We calculate the distance to the site's neighbours and change in volume per atom of 15 barium-doped crystals with PBE in VASP, and the following table reports the results.

```json
[
  {"crystal": "La4Y2O9", "crystal structure": "P3m1", "defect": "Ba-doped, cell of 45 atoms", "mean distance to neighbours (Å)": 2.55, "change in volume (%)": 1.2},
  {"crystal": "Y6ScInN8", "crystal structure": "C2/m", "defect": "Ba-doped, cell of 32 atoms", "mean distance to neighbours (Å)": 2.62, "change in volume (%)": 2.9},
  {"crystal": "La2AlGaO6", "crystal structure": "R-3", "defect": "Ba-doped, cell of 30 atoms", "mean distance to neighbours (Å)": 2.66, "change in volume (%)": 1.5},
  {"crystal": "CsHF2", "crystal structure": "I4/mcm", "defect": "Ba-doped, cell of 32 atoms", "mean distance to neighbours (Å)": 2.75, "change in volume (%)": 2.2},
  {"crystal": "TiSnPb2O6", "crystal structure": "P4mm", "defect": "Ba-doped, cell of 40 atoms", "mean distance to neighbours (Å)": 2.79, "change in volume (%)": 0.5},
  {"crystal": "KO3", "crystal structure": "I4/mcm", "defect": "Ba-doped, cell of 32 atoms", "mean distance to neighbours (Å)": 2.82, "change in volume (%)": -0.6},
  {"crystal": "Sr2ZrSnO6", "crystal structure": "I4/m", "defect": "Ba-doped, cell of 30 atoms", "mean distance to neighbours (Å)": 2.83, "change in volume (%)": 1.1},
  {"crystal": "CsO2", "crystal structure": "I4/mmm", "defect": "Ba-doped, cell of 24 atoms", "mean distance to neighbours (Å)": 2.83, "change in volume (%)": -5.2},
  {"crystal": "K2TiF6", "crystal structure": "P-3m1", "defect": "Ba-doped, cell of 27 atoms", "mean distance to neighbours (Å)": 2.88, "change in volume (%)": -0.9},
  {"crystal": "Rb2Sn2O3", "crystal structure": "R-3m", "defect": "Ba-doped, cell of 28 atoms", "mean distance to neighbours (Å)": 2.94, "change in volume (%)": -3.6},
  {"crystal": "Rb2CaSnCl6", "crystal structure": "R3", "defect": "Ba-doped, cell of 30 atoms", "mean distance to neighbours (Å)": 3.19, "change in volume (%)": 0.4},
  {"crystal": "Rb2Hf2O5", "crystal structure": "P4/mmm", "defect": "Ba-doped, cell of 36 atoms", "mean distance to neighbours (Å)": 3.21, "change in volume (%)": 0.2},
  {"crystal": "RbLuSe2", "crystal structure": "R-3m", "defect": "Ba-doped, cell of 28 atoms", "mean distance to neighbours (Å)": 3.35, "change in volume (%)": -1.6},
  {"crystal": "Cs2TeCl6", "crystal structure": "Fm-3m", "defect": "Ba-doped, cell of 36 atoms", "mean distance to neighbours (Å)": 3.55, "change in volume (%)": -4.0},
  {"crystal": "K", "crystal structure": "bcc", "defect": "Ba-doped, cell of 32 atoms", "mean distance to neighbours (Å)": 4.61, "change in volume (%)": -0.3}
]
```

As a rule, though not without exception, the crystals with the larger distance to the site's neighbours show the smaller change in volume per atom. Ba-doped K and Ba-doped CsO2 depart from the trend. With a distance to the site's neighbours of 4.61 Å, Ba-doped K exceeds Ba-doped CsO2 (2.83 Å), yet the change in volume per atom of Ba-doped K, -0.3 %, is larger than that of Ba-doped CsO2, -5.2 %. For the change in volume per atom, Ba-doped Y6ScInN8 marks the upper end of the table at 2.9 %, and Ba-doped CsO2 marks the lower end at -5.2 %.